Computed values of surface energy and mean nearest-neighbour distance for films with (001) faces

For 11 films with (001) faces, the surface energy and mean nearest-neighbour distance were calculated with PET-MAD-S 1.6 in UPET 0.3.1, and the results are collected in the following table.

| crystal | crystal structure | film | surface energy (J/m²) | mean nearest-neighbour distance (Å) |
|---|---|---|---|---|
| VC(001) | rock salt | 18.8 Å | 1.25 | 2.031 |
| MnP(001) | Pnma | 8.7 Å | 2.57 | 2.235 |
| ZrN(001) | rock salt | 18.2 Å | 1.41 | 2.257 |
| OsSi(001) | P2_13 | 7.1 Å | 3.00 | 2.406 |
| SrF2(001) | Pnma | 14.8 Å | 0.64 | 2.429 |
| ZnCu2(001) | Cmcm | 5.5 Å | 1.61 | 2.524 |
| NbW(001) | P2_1/m | 5.3 Å | 2.91 | 2.566 |
| AlAs(001) | rock salt | 15.8 Å | 0.46 | 2.583 |
| PtRu2(001) | Immm | 12.2 Å | 3.21 | 2.620 |
| Rh(001) | fcc | 23.0 Å | 2.61 | 2.667 |
| Al4Cu(001) | Immm | 14.0 Å | 1.18 | 2.691 |

The values of the surface energy extend from 0.46 J/m², obtained for AlAs(001), up to 3.21 J/m², obtained for PtRu2(001). The values of the mean nearest-neighbour distance are scattered without apparent order when they are set against the surface energy.